Results for crystals of space group I4/mmm: band gaps

For 8 crystals of space group I4/mmm we calculated the band gaps with r2SCAN+rVV10 in VASP, and the results are in the table below. These calculations start from structures that had already been relaxed with LDA. The mean atomic mass is not a calculated result. It follows directly from the formula.

| crystal | mean atomic mass (u) | band gap (eV) |
|---|---|---|
| TiO2 | 26.6 | 1.965 |
| La2Ti3Ag2O10 | 46.9 | 1.705 |
| La2Zr3Ag2O10 | 54.5 | 1.925 |
| Ti2Ta2PN3 | 66.3 | 0.000 |
| Ti2Ag | 67.9 | 0.000 |
| La2Hf3Ag2O10 | 69.9 | 1.903 |
| SmGa2Pd2 | 100.5 | 0.000 |
| Hf2Cu | 140.2 | 0.000 |

Replacing one element by the next one down its group does not shift the band gap consistently (La2Ti3Ag2O10 1.705 eV, La2Zr3Ag2O10 1.925 eV, La2Hf3Ag2O10 1.903 eV). There is a rough trend that the band gap is smaller where the mean atomic mass is higher.

The trend breaks for La2Hf3Ag2O10 and Ti2Ta2PN3. La2Hf3Ag2O10 has a mean atomic mass of 69.9 u and Ti2Ta2PN3 one of 66.3 u, yet the band gap is 1.903 eV for La2Hf3Ag2O10 and 0.000 eV for Ti2Ta2PN3, so larger for La2Hf3Ag2O10. Crystals that contain oxygen (4 of them) have a mean band gap of 1.875 eV, compared with 0.000 eV for the others.